# Maximum atomic spin moment and mean nearest-neighbour distance of films with (111) faces

Below are 13 films with (111) faces with their maximum atomic spin moment and mean nearest-neighbour distance. The values come from calculations with PBE, run in the unnamed code.

| crystal | crystal structure | film | max. spin moment of an atom (μB) | mean nearest-neighbour distance (Å) |
|---|---|---|---|---|
| MnPt3(111) | Cu3Au type | 6.8 Å | 4.1 | 2.75 |
| MnNi6Pt(111) | – | 8 Å, Mn at the surface | 3.7 | 2.52 |
| Mn3Ga2Fe3(111) | – | 8 Å, Mn at the surface | 3.2 | 2.57 |
| FeNi6Pt(111) | – | 8 Å, Fe at the surface | 3.1 | 2.50 |
| Ga2Fe3Pt3(111) | – | 8 Å, Pt at the surface | 2.6 | 2.56 |
| GaFe3(111) | – | 8 Å, Fe at the surface | 2.5 | 2.52 |
| Ga2Fe3Ni3(111) | – | 8 Å, Ni at the surface | 2.5 | 2.50 |
| Fe3Ge(111) | Cu3Au type | 10.5 Å | 2.3 | 2.53 |
| Co(111) | fcc | 8.1 Å | 1.8 | 2.43 |
| Cs2MoCl6(111) | Fm-3m | 18.4 Å | 1.3 | 2.69 |
| VPt3(111) | Cu3Au type | 6.8 Å | 1.2 | 2.70 |
| Ni3Pt(111) | Cu3Au type | 10.6 Å | 0.8 | 2.55 |
| Ni6PtGe(111) | – | 8 Å, Ge at the surface | 0.5 | 2.53 |

The mean nearest-neighbour distance varies without a clear pattern as the maximum atomic spin moment changes. The maximum atomic spin moment is largest for MnPt3(111) (4.1 μB) and smallest for Ni6PtGe(111) (0.5 μB). Mean maximum atomic spin moment of the 3 crystals that contain manganese: 3.7 μB. Mean maximum atomic spin moment of the others: 1.9 μB.